### Calculated mean nearest-neighbour distance, Young's modulus, formation energy and elastic constant C33 of crystals of space group R3m that contain carbon

Calculated mean nearest-neighbour distance, Young's modulus, formation energy and elastic constant C33 (method PBEsol, code unnamed) are tabulated for 12 crystals of space group R3m that contain carbon.

| crystal | mean nearest-neighbour distance (Å) | Young's modulus (GPa) | formation energy (eV/atom) | C33 (GPa) |
|---|---|---|---|---|
| TaMoC2 | 2.0243 | 138 | 0.215 | 301.3 |
| Ti7NbC4 | 2.0907 | 186 | -0.696 | 306.6 |
| VWC2 | 1.9592 | 155 | 0.295 | 319.9 |
| Ta2GaC | 2.3208 | 320 | -0.590 | 339.7 |
| NbSiC2 | 1.9537 | 208 | 0.127 | 386.1 |
| ZrAlCN | 2.1817 | 267 | -0.840 | 448.5 |
| WSiC2 | 1.9260 | 296 | 0.298 | 461.9 |
| HfAlCN | 2.1698 | 284 | -0.887 | 476.0 |
| Si8GeSnC10 | 1.8959 | 387 | -0.034 | 506.2 |
| Ta2Nb2C3 | 2.1837 | 388 | -0.615 | 513.0 |
| TiAlCN | 2.0692 | 407 | -0.900 | 517.6 |
| WMoC | 2.1078 | 371 | -0.098 | 559.1 |

The highest Young's modulus belongs to TiAlCN and the lowest Young's modulus to TaMoC2. Across the table, Young's modulus and elastic constant C33 largely rise together. Ta2GaC has a higher Young's modulus than ZrAlCN, 320 GPa against 267 GPa, but a lower elastic constant C33, 339.7 GPa against 448.5 GPa. This runs against the trend. Within one group, the Young's modulus follows no monotonic course along the series TiAlCN 407 GPa, ZrAlCN 267 GPa, HfAlCN 284 GPa.